# Distance to the site's neighbours and substitution energy of tungsten-doped crystals

Each row is one of 12 tungsten-doped crystals. The columns give the distance to the site's neighbours and substitution energy. These are calculated values (PBEsol, the unnamed code).

```
crystal   crystal structure                            defect  mean distance to neighbours (Å)  substitution energy (eV)
BaSi2             CdI2 type         W-doped, cell of 27 atoms                           2.7200                     3.967
Ta2NbP3                Amm2         W-doped, cell of 30 atoms                           2.4887                     0.803
TaAl3                I4/mmm         W-doped, cell of 36 atoms                           2.7968                     0.801
ZrVF6                 Fm-3m         W-doped, cell of 32 atoms                           2.0394                     5.625
Zr3HfCN3               Pmmm         W-doped, cell of 32 atoms                           2.2684                     3.785
NbSi2                P6_422         W-doped, cell of 27 atoms                           2.6708                     0.784
Re                      hcp         W-doped, cell of 36 atoms                           2.7625                     0.537
Nb4N3                I4/mmm         W-doped, cell of 35 atoms                           2.1604                     1.846
Ti2NbN3              I4/mmm         W-doped, cell of 30 atoms                           2.1226                     2.086
Ta2GaC             P6_3/mmc         W-doped, cell of 32 atoms                           2.1328                     1.133
MgMn2O8                   –  W-doped, sheet, cell of 33 atoms                           1.7779                    -1.471
Zr2Ta5C7               C2/m         W-doped, cell of 28 atoms                           2.2329                     1.675
```

W-doped ZrVF6 has the highest substitution energy in the table, with 5.625 eV. W-doped MgMn2O8 has the lowest substitution energy, with -1.471 eV. In this table, distance to the site's neighbours and substitution energy show no clear relation. The mean substitution energy is 3.695 eV for the 3 crystals that contain zirconium. It is 1.165 eV for the remaining crystals. Each defect is neutral. Its energy counts atoms that are exchanged with the pure elements.